Crystals of space group C2 compared by minimum direct gaps

None of the values below were measured. The minimum direct gaps of these 12 crystals of space group C2 were calculated with HSE06@PBE in GPAW. These values rest on structures that had already been relaxed with a different method, PBEsol. The mean atomic mass is not a result of the calculations. It follows directly from the chemical formula.

| crystal | mean atomic mass (u) | minimum direct gap (eV) |
|---|---|---|
| ZnIn2Te2Se2 | 101.2 | 1.303 |
| Al3Ga2Sb5 | 82.9 | 1.607 |
| Ga3SbAs2 | 80.1 | 0.907 |
| BaLaBiCl8 | 69.9 | 4.480 |
| WSnS5 | 66.1 | 0.793 |
| Pb2P2S7 | 63.7 | 2.756 |
| Hf2SnO6 | 63.5 | 5.363 |
| Si2Se3S | 54.2 | 3.390 |
| Ge2SnO6 | 40.0 | 4.463 |
| SnSiO4 | 35.1 | 4.840 |
| Si3SnO8 | 27.6 | 5.426 |
| Si3CO8 | 18.7 | 7.887 |

Looking at minimum direct gap alone, Si3CO8 leads with 7.887 eV, and WSnS5 trails with 0.793 eV. By and large, the higher the mean atomic mass, the smaller the minimum direct gap.

Not every pair fits. With a mean atomic mass of 82.9 u, Al3Ga2Sb5 is ahead of WSnS5 at 66.1 u, but its minimum direct gap of 1.607 eV is larger than the 0.793 eV of WSnS5. Likewise, the mean atomic mass of BaLaBiCl8 is higher than that of Pb2P2S7, 69.9 u compared with 63.7 u, and still its minimum direct gap is larger: 4.480 eV for BaLaBiCl8, 2.756 eV for Pb2P2S7. On average, the minimum direct gap comes to 5.596 eV for the 5 crystals that contain oxygen, and to 2.177 eV for the rest.